Calculations with WC in GPAW 26.7.0 provided the density of states near the Fermi level, density and lattice parameter a of 9 crystals of space group P4/mmm that contain platinum, which are listed in the table below.

| crystal | DOS within 0.2 eV of the Fermi level (states/eV per atom) | density (g/cm³) | a (Å) |
|---|---|---|---|
| Al2Pt | 0.42 | 7.9 | 4.18 |
| Al3PtRu2 | 0.48 | 9.7 | 3.02 |
| Zr2NiPt | 1.12 | 10.6 | 3.27 |
| NbCo2Pt | 0.54 | 13.0 | 3.80 |
| Al2PtIr | 0.24 | 13.1 | 2.88 |
| FePt | 0.64 | 15.4 | 2.69 |
| FeNiPt2 | 1.17 | 15.8 | 2.69 |
| AgPt | 0.70 | 15.9 | 2.76 |
| NiPt | 1.97 | 16.4 | 2.69 |

Among these crystals, NiPt has the highest density of states near the Fermi level, at 1.97 states/eV per atom, and Al2PtIr the lowest, at 0.24 states/eV per atom. Crystals with a higher density tend to have a higher density of states near the Fermi level as well. The trend does not hold for Al2PtIr and Al3PtRu2. Although the density of Al2PtIr is higher, at 13.1 g/cm³ compared with 9.7 g/cm³, its density of states near the Fermi level is lower: 0.24 states/eV per atom against 0.48 states/eV per atom.